### Ionisation energy, mean nearest-neighbour distance and band gap in a set of films with (100) faces

Here I report calculated ionisation energy, mean nearest-neighbour distance and band gap for 19 films with (100) faces. All values come from LDA calculations carried out in GPAW.

| crystal | crystal structure | film | ionisation energy (eV) | mean nearest-neighbour distance (Å) | band gap (eV) |
|---|---|---|---|---|---|
| RbGaF4(100) | I-4m2 | 14.8 Å | 8.826 | 1.96 | 4.63 |
| MgZnF4(100) | Cmmm | 6.5 Å | 9.509 | 1.92 | 4.59 |
| HfO2(100) | P4_2/nmc | 3.5 Å | 6.319 | 1.97 | 3.78 |
| Li2LuCl5(100) | I4/m | 12.1 Å | 7.449 | 2.34 | 3.20 |
| Ga2S3(100) | Imm2 | 3.6 Å | 6.396 | 2.20 | 2.61 |
| HfTiO4(100) | I-4m2 | 5.8 Å | 6.922 | 1.88 | 2.56 |
| CsPbBr3(100) | I4/mcm | 11.9 Å | 5.909 | 3.00 | 2.05 |
| GaAlP2(100) | Pmn2_1 | 3.8 Å | 6.079 | 2.28 | 2.01 |
| HfSnO4(100) | Cmmm | 6.7 Å | 8.019 | 1.98 | 1.90 |
| AlIn2SbAs2(100) | Imm2 | 4.3 Å | 5.270 | 2.51 | 1.26 |
| ZnGeN2(100) | Pna2_1 | 8.1 Å | 5.764 | 1.83 | 1.12 |
| BeGaAgS3(100) | P-1 | 14.6 Å | 6.438 | 2.17 | 0.89 |
| Bi2Se3(100) | Pnma | 5.8 Å | 5.582 | 2.73 | 0.87 |
| Li2Bi2Se3S(100) | Imm2 | 14.0 Å | 5.048 | 2.68 | 0.66 |
| GaCu2BSe4(100) | I-4 | 5.3 Å | 5.568 | 2.12 | 0.54 |
| In3As2P(100) | C2 | 18.9 Å | 5.088 | 2.55 | 0.48 |
| ScIn3Te4(100) | I-42m | 12.4 Å | 5.212 | 2.92 | 0.40 |
| Si2GeC(100) | Pmn2_1 | 6.7 Å | 5.049 | 1.97 | 0.33 |
| Al3As2P(100) | I-4m2 | 5.9 Å | 5.601 | 2.38 | 0.28 |

- I observe a tendency for the band gap to increase along with the ionisation energy, with some exceptions.
- Compare HfSnO4(100) and HfO2(100). The ionisation energy of HfSnO4(100) is higher (8.019 eV against 6.319 eV), but its band gap is smaller (1.90 eV against 3.78 eV), contrary to the tendency.
- Al3As2P(100) is a further exception: its ionisation energy is higher than that of Li2Bi2Se3S(100) (5.601 eV against 5.048 eV), yet its band gap is smaller than that of Li2Bi2Se3S(100) (0.28 eV against 0.66 eV).
- The mean ionisation energy is 5.190 eV for the 3 crystals that contain indium and 6.530 eV for those that do not.